We calculated the effective electron mass, band gap and effective hole mass of 14 crystals of three elements. The method was GLLB-SC, and the program was GPAW. The crystal structures were relaxed beforehand with PBE+D3(BJ). The column for mean atomic mass needs no calculation. The formula of each crystal determines it.

```
crystal           electron mass (mₑ)  band gap (eV)  hole mass (mₑ)  mean atomic mass (u)
SnPbO2 (P4mm)                   0.30           1.40           2.172                    89
Zn2BrCl3 (P3m1)                 0.40           5.23           0.863                    53
Ca4PI5 (I4/mmm)                 0.46           4.06           0.946                    83
ZnPbI4 (P3m1)                   0.49           2.18           0.788                   130
WMoSe4 (P-6m2)                  0.50           1.23           0.925                    99
WMoS4 (P-6m2)                   0.57           1.26           0.670                    68
Hf3SnS8 (P-3m1)                 0.57           1.84           0.811                    76
ZrSn4S10 (P-3m1)                0.61           1.97           1.156                    59
BeBrCl (Pbam)                   0.62           9.09           2.049                    41
CdPb2I6 (P3m1)                  0.67           2.95           0.849                   143
ZrZnI6 (R3)                     0.69           2.44           0.686                   115
Ti2CO2 (I-4m2)                  0.74           1.94           2.505                    28
HgPb2I6 (P3m1)                  0.85           1.93           0.933                   153
TaVSe5 (Pm)                     1.66           0.57           1.302                    90
```

The effective electron mass of TaVSe5 is the largest in this set, at 1.66 mₑ. At the other end, SnPbO2 has an effective electron mass of 0.30 mₑ. Mean atomic mass and effective electron mass show no clear relation in this table. SnPbO2 and TaVSe5 have nearly the same mean atomic mass, at 89 u and 90 u. Their effective electron masses differ clearly, at 0.30 mₑ and 1.66 mₑ.